**Results for crystals of space group Cmmm: shear modulus and density**

The table lists 10 crystals of space group Cmmm with their shear modulus and density. We calculated these values with r2SCAN, using the unnamed code.

| crystal | shear modulus (GPa) | density (g/cm³) |
|---|---|---|
| ZrTa | 32.57 | 11.253 |
| NbAl6W | 102.83 | 5.959 |
| MgFeF4 | 36.82 | 3.757 |
| ZrW | 47.58 | 12.378 |
| Zr3HfN4 | 158.51 | 8.829 |
| Cs2PtI2Cl2 | 6.01 | 4.460 |
| In3Pb | 5.00 | 8.286 |
| Co2IrSn3 | 81.15 | 10.397 |
| LuWO4 | 84.21 | 9.341 |
| SnSiO4 | 140.63 | 5.923 |

In this set, the shear modulus does not follow the density in any clear way. The 3 crystals that contain zirconium have a mean density of 10.820 g/cm³. The remaining crystals average 6.875 g/cm³.